Each row is one of 16 crystals of four elements, with its calculated density of states near the Fermi level, formation energy, mean nearest-neighbour distance and density. The method was PBEsol, and the program was Quantum ESPRESSO. These calculations do not show whether all of these crystals can be made. Some exist only on paper.

```
crystal	structure	DOS within 0.2 eV of the Fermi level (states/eV per atom)	formation energy (eV/atom)	mean nearest-neighbour distance (Å)	density (g/cm³)
CaReBiSb	I4/mmm	0.7	0.0299	2.930	9.710
GaIn2AsN2	P3m1	0.2	0.0081	2.150	6.356
MnCoCu3Pd3	P-4m2	1.1	0.0021	2.602	10.092
Fe2CoNi3Pt2	Pmm2	0.6	-0.1388	2.486	12.833
Li2YB2C	I4/mmm	0.3	-0.1797	1.927	3.013
NbW2MoC4	Pmm2	0.4	-0.2369	2.179	11.938
TaIr6SiGe	P-6	0.7	-0.2444	2.571	18.606
TiNbAsC	P4/mmm	0.5	-0.2458	2.378	6.793
NiPdPt2Si4	Pm	0.3	-0.6653	2.374	9.860
Ta2NbCN2	Pm	0.2	-1.0085	2.082	11.939
Ti3Nb2C2N3	Imm2	0.4	-1.3354	2.138	6.545
TiV2RuO6	R3	0.5	-2.1782	1.953	5.817
TiNbPb2O6	P4/mmm	0.2	-2.2524	2.130	8.553
Sr2TiRuO6	P4/mmm	0.3	-2.5926	2.096	5.912
Ti2AlGaO6	R3	0.5	-2.6373	1.917	4.891
La2TiNiO6	P4/mmm	0.2	-2.8708	2.063	6.927
```

Where the mean nearest-neighbour distance is larger, the formation energy is mostly higher too. One exception is Ti3Nb2C2N3. Its mean nearest-neighbour distance is larger than that of Li2YB2C, 2.138 Å against 1.927 Å. Yet its formation energy is lower, -1.3354 eV/atom against -0.1797 eV/atom. Here too the tendency fails. The mean nearest-neighbour distance of TaIr6SiGe (2.571 Å) is larger than that of GaIn2AsN2 (2.150 Å), but the formation energy of TaIr6SiGe (-0.2444 eV/atom) is lower than that of GaIn2AsN2 (0.0081 eV/atom).